The table lists the work function and surface energy of 13 films with (100) faces. All values were calculated with PBEsol in VASP 6.6.1.

| crystal | crystal structure | film | work function (eV) | surface energy (J/m²) |
|---|---|---|---|---|
| HgTe(100) | I-4m2 | 5.9 Å | 5.0 | 0.165 |
| TaNb3S8(100) | Cmmm | 12.7 Å | 5.0 | 0.490 |
| Ca2Au2Pb(100) | P4/mbm | 7.9 Å | 3.3 | 0.894 |
| La2Bi(100) | I4/mmm | 6.9 Å | 2.9 | 0.913 |
| InCuAg2(100) | I-4m2 | 4.0 Å | 4.3 | 0.991 |
| NiPdSi2(100) | P2_1 | 4.5 Å | 4.9 | 1.001 |
| CoNiSi4(100) | Pmmn | 7.5 Å | 5.1 | 1.769 |
| TaSiAs(100) | P4/nmm | 7.0 Å | 4.6 | 2.149 |
| Zr4CuAg(100) | C2/m | 11.4 Å | 3.9 | 2.356 |
| ZrVNi4(100) | C2/m | 7.8 Å | 4.8 | 2.384 |
| RhRu(100) | C2 | 12.6 Å | 4.8 | 3.169 |
| TaVN2(100) | Imm2 | 5.7 Å | 4.3 | 3.385 |
| Mn2AlB2(100) | Cmmm | 5.7 Å | 4.3 | 3.535 |

The surface energy is highest for Mn2AlB2(100) and lowest for HgTe(100). The values are 3.535 J/m² and 0.165 J/m². Knowing the work function of a crystal here does not help predict its surface energy.